# Mean nearest-neighbour distance and surface energy for a set of films that contain oxygen

The mean nearest-neighbour distance and surface energy given here for 10 films that contain oxygen came from MACE-MPA-0 calculations run in MACE.

```
crystal          crystal structure    film  mean nearest-neighbour distance (Å)  surface energy (J/m²)
ZrO2(010)                   P2_1/c   7.9 Å                                2.045                   2.15
Al2O3(10-11)                  R-3c   4.0 Å                                1.737                   1.83
MgZnO2(11-20)                P-6m2   5.3 Å                                1.984                   1.06
TiNbO4(010)                   Pnc2   9.3 Å                                1.916                   0.94
ScIn2Cu3O6(010)               C2/m  14.8 Å                                1.925                   0.86
TiO2(010)                     Pbcn   8.4 Å                                1.852                   0.74
ScAsO4(110)               I4_1/amd   9.5 Å                                1.789                   0.73
CdSnO3(0001)                   R-3  10.0 Å                                2.108                   0.62
Sr2CuO4(001)                I4/mmm  18.6 Å                                2.112                   0.50
TeO2(100)                 P4_12_12  12.1 Å                                1.893                   0.37
```

Knowing the mean nearest-neighbour distance of a crystal here gave no clear indication of its surface energy. Sr2CuO4(001) came out with the largest mean nearest-neighbour distance (2.112 Å), while Al2O3(10-11) had the smallest (1.737 Å).